Calculated densities of states near the Fermi level for crystals that contain tungsten

The densities of states near the Fermi level of 17 crystals that contain tungsten, calculated at the LDA level with VASP, are listed in the table. The crystal structures were not relaxed in these calculations but taken from a prior relaxation with PBE. Mean atomic masses were obtained from the formulae rather than from the calculations.

```
crystal,mean atomic mass (u),DOS within 0.2 eV of the Fermi level (states/eV per atom)
WSi2 (I4/mmm),80,0.09
VWCN (Pmm2),65,0.14
WMoSi2Ge2 (P4mm),80,0.16
HfW2Si6 (C2/m),79,0.22
HfWN2 (P-3m1),98,0.23
W2SiGe3 (Amm2),102,0.24
IrWO6 (P4/mmm),59,0.40
WMoO5 (I4mm),51,0.41
NbWMo2 (Cmm2),117,0.49
ZrWN2 (R-3m),76,0.49
W2Mo (C2/m),155,0.52
ZrWSe5 (I4mm),96,0.58
TiWO4 (Cmmm),49,0.62
WPb2 (P6_222),199,0.71
WMoSe6 (P4/mmm),94,0.79
TiNi3Ru3W (Pmm2),89,0.97
TiAl4W (F222),57,1.08
```

The highest density of states near the Fermi level is found for TiAl4W (1.08 states/eV per atom), the lowest for WSi2 (0.09 states/eV per atom). A clear connection between mean atomic mass and density of states near the Fermi level cannot be established from these data. A mean density of states near the Fermi level of 0.89 states/eV per atom is found for the 3 crystals that contain titanium, and of 0.39 states/eV per atom for the others.